Computed density, minimum direct gap and volume per atom of crystals that contain sulfur

Here 13 crystals that contain sulfur are listed with density, minimum direct gap and volume per atom. These values were calculated in GPAW with rSCAN. Unlike the other columns, the mean atomic mass follows directly from the formula.

| crystal | density (g/cm³) | minimum direct gap (eV) | volume per atom (Å³) | mean atomic mass (u) |
|---|---|---|---|---|
| BeS (zinc blende) | 2.364 | 6.172 | 14.43 | 20.5 |
| Al2CS (P3m1) | 2.641 | 2.754 | 15.41 | 24.5 |
| MgS (rock salt) | 2.666 | 4.604 | 17.55 | 28.2 |
| Cu3SbS4 (I-43m) | 5.100 | 0.825 | 17.93 | 55.1 |
| PtS (P4_2/mmc) | 10.090 | 0.689 | 18.69 | 113.6 |
| GaCuS2 (I-42d) | 4.374 | 1.180 | 18.73 | 49.3 |
| AgGaS2 (I-42d) | 4.637 | 1.474 | 21.64 | 60.4 |
| CdZnS2 (P3m1) | 4.516 | 1.854 | 22.24 | 60.5 |
| SrAg2S2 (P-3m1) | 5.468 | 1.226 | 22.32 | 73.5 |
| CaS (rock salt) | 2.595 | 3.628 | 23.08 | 36.1 |
| PbS (rock salt) | 7.486 | 0.616 | 26.54 | 119.6 |
| BaS (rock salt) | 4.223 | 2.634 | 33.30 | 84.7 |
| Rb2S (antifluorite) | 2.881 | 2.680 | 39.00 | 67.7 |

At 6.172 eV, BeS has the largest minimum direct gap in the table. At the other end stands PbS, with 0.616 eV. A higher density mostly goes with a smaller minimum direct gap. This is a tendency, not a strict rule. The tendency fails for AgGaS2 and GaCuS2. The density is 4.637 g/cm³ for AgGaS2 and 4.374 g/cm³ for GaCuS2. The minimum direct gap is 1.474 eV for AgGaS2 and 1.180 eV for GaCuS2, so that of AgGaS2 is larger.